The table lists maximum shift of a host atom and outward shift of the neighbours for 12 point defects in crystals that contain germanium. All values were calculated with Tersoff in LAMMPS 22 Jul 2025.

| crystal | crystal structure | defect | max. shift of a host atom (Å) | mean outward shift of neighbours (Å) |
|---|---|---|---|---|
| Si4Ge | R3m | Si vacancy (site 4 of 8), cell of 39 atoms | 1.2 | -0.45 |
| SiGe3 | R-3m | Si-on-Ge antisite (site 1 of 3), cell of 72 atoms | 0.0 | -0.03 |
| SiGe7 | P3m1 | Si-on-Ge antisite (site 3 of 7), cell of 72 atoms | 0.0 | -0.03 |
| Si2Ge | P3m1 | Si-on-Ge antisite (site 2 of 4), cell of 36 atoms | 0.0 | -0.03 |
| SiGe5 | P3m1 | Si-on-Ge antisite (site 2 of 5), cell of 24 atoms | 0.0 | -0.03 |
| Si7Ge5 | Cm | Si vacancy (site 2 of 7), cell of 35 atoms | 0.3 | 0.19 |
| Si5Ge3 | Pmm2 | Ge-on-Si antisite (next to 2 Ge and 2 Si), +1.5% biaxial strain in the (001) plane, cell of 32 atoms | 0.0 | 0.03 |
| Si7Ge3 | R3m | Ge-on-Si antisite (site 2 of 7), cell of 40 atoms | 0.0 | 0.03 |
| Si3Ge | P3m1 | Si vacancy (next to 1 Ge and 3 Si), cell of 71 atoms | 0.3 | 0.22 |
| Si5Ge7 | Cm | Si vacancy (site 1 of 5), cell of 35 atoms | 0.2 | 0.13 |
| SiGe | Cm | Ge vacancy (site 3 of 4), −2% biaxial strain in the (11-20) plane, cell of 31 atoms | 1.2 | -0.47 |
| Si3Ge5 | P-42m | Ge vacancy (next to 4 Ge), −1% biaxial strain in the (001) plane, cell of 31 atoms | 0.1 | 0.14 |

In this table, the outward shift of the neighbours does not follow the maximum shift of a host atom in any clear way. The largest outward shift of the neighbours is found for the Si vacancy in Si3Ge (0.22 Å), the smallest for the Ge vacancy in SiGe (-0.47 Å).